## Calculated band gaps of crystals of space group C2/m that contain oxygen

The table lists band gaps for 9 crystals of space group C2/m that contain oxygen, calculated with PBE+D3 in GPAW 26.7.0. Relaxation of the structures had been done separately with PBEsol. The column for mean atomic mass is computed from the formula alone.

| crystal | mean atomic mass (u) | band gap (eV) |
|---|---|---|
| Si3GeO8 | 23.74 | 3.922 |
| SiGe2SnO8 | 35.00 | 1.884 |
| LiInO | 45.92 | 0.000 |
| GeSn3O8 | 46.40 | 1.019 |
| Al2O3 | 20.39 | 4.679 |
| Cd2As2O7 | 44.24 | 1.736 |
| CdSiO3 | 37.70 | 0.530 |
| AlGaO3 | 28.94 | 3.265 |
| Zn2As2O7 | 35.69 | 2.004 |

The largest band gap in the table belongs to Al2O3 (4.679 eV), the smallest to LiInO (0.000 eV). The data show a tendency for band gap to decrease as mean atomic mass increases: entries with a higher mean atomic mass mostly have a smaller band gap. GeSn3O8 and LiInO do not follow this tendency. GeSn3O8 has the higher mean atomic mass (46.40 u against 45.92 u), but its band gap is larger (1.019 eV against 0.000 eV).